Computed distance to the site's neighbours and change in volume per atom for a set of point defects in crystals that contain germanium

For each of 10 point defects in crystals that contain germanium, the distance to the site's neighbours and change in volume per atom given in the table were obtained from PBEsol calculations carried out with CP2K.

```
crystal     crystal structure                                            defect  mean distance to neighbours (Å)  change in volume (%)
GeSn4Te4Se                R3m                                            25% Sb                           3.0590                  -2.8
SiGe                     Imm2                                             20% S                           2.2911                  -2.7
Si9Ge5                   Imm2                                           5.56% P                           2.3934                  -0.6
Ge                    diamond                                           6.25% P                           2.4868                   0.0
GeSn2Te2Se               P3m1                        Tl-doped, cell of 24 atoms                           3.0412                   0.1
SiGe3Sn4                 P3m1  6.25% In, +3% biaxial strain in the (0001) plane                           2.6896                   0.3
Si4Ge5Sn                   Cm                        Al-doped, cell of 30 atoms                           2.4785                   0.6
Ge5Sn                   I-4m2                        Sb-doped, cell of 30 atoms                           2.6939                   0.9
Si3GeSn4                 Pmm2                                          16.7% As                           2.6470                   1.7
Si5Ge                    Imm2                                            20% As                           2.4381                   2.0
```

No consistent tendency in the change in volume per atom can be read from the distance to the site's neighbours for this set of crystals. Although GeSn4Te4Se with 25% Sb and Tl-doped GeSn2Te2Se are close in distance to the site's neighbours, at 3.0590 Å and 3.0412 Å, their change in volume per atom differs markedly, being -2.8 % and 0.1 % respectively.